## Crystals that contain oxygen: computed mean nearest-neighbour distance, Young's modulus and density

We calculated the mean nearest-neighbour distance, Young's modulus and density of 8 crystals that contain oxygen. The method was PET-OMat-S+D3(BJ), and the program was UPET. The results are in the table.

```
crystal  structure  mean nearest-neighbour distance (Å)  Young's modulus (GPa)  density (g/cm³)
CrMoSO5         Pm                                 1.72                   25.9             3.15
ZrWMoO8       P3m1                                 1.81                   31.5             4.45
TiO2         Fd-3m                                 1.82                   47.0             1.80
Ba4Sb2O     I4/mmm                                 3.01                   53.5             5.31
NiO2         P-3m1                                 1.87                  129.0             5.03
NiO2         Fd-3m                                 1.87                  144.6             5.01
WMoO4        P-6m2                                 2.06                  161.6             8.23
TiWO5           C2                                 1.88                  193.6             6.49
```

- A higher density generally went with a higher Young's modulus. This was a tendency, not a strict rule.
- An exception appeared with Ba4Sb2O. Its density of 5.31 g/cm³ exceeded the 5.01 g/cm³ of NiO2 (Fd-3m). Its Young's modulus of 53.5 GPa was nonetheless lower than that of NiO2 (Fd-3m), which was 144.6 GPa.
- The highest Young's modulus belonged to TiWO5. It came to 193.6 GPa. The lowest belonged to CrMoSO5, at 25.9 GPa.